**Elastic constant C13, density and Young's modulus of crystals of space group R-3m**

For 6 crystals of space group R-3m, this entry gives elastic constant C13, density and Young's modulus as obtained from HSE06 calculations in the unnamed plane-wave code.

| crystal | C13 (GPa) | density (g/cm³) | Young's modulus (GPa) |
|---|---|---|---|
| Ti2Co3Ir3 | 138.2 | 13.8 | 412.0 |
| Ta2Al3Co | 110.2 | 9.6 | 281.0 |
| Ti3Co4Cu | 128.3 | 7.6 | 177.2 |
| LaAgO2 | 65.3 | 6.0 | 72.9 |
| CuScO2 | 97.0 | 4.6 | 135.5 |
| Y2C | 25.1 | 4.6 | 93.8 |

A higher elastic constant C13 goes, on the whole, with a higher density. Compared with Ta2Al3Co, Ti3Co4Cu has a higher elastic constant C13, 128.3 GPa against 110.2 GPa. Even so, its density of 7.6 g/cm³ is lower than that of Ta2Al3Co, 9.6 g/cm³. A mean density of 10.3 g/cm³ holds for the 3 crystals that contain cobalt. For the remaining crystals it is 5.1 g/cm³.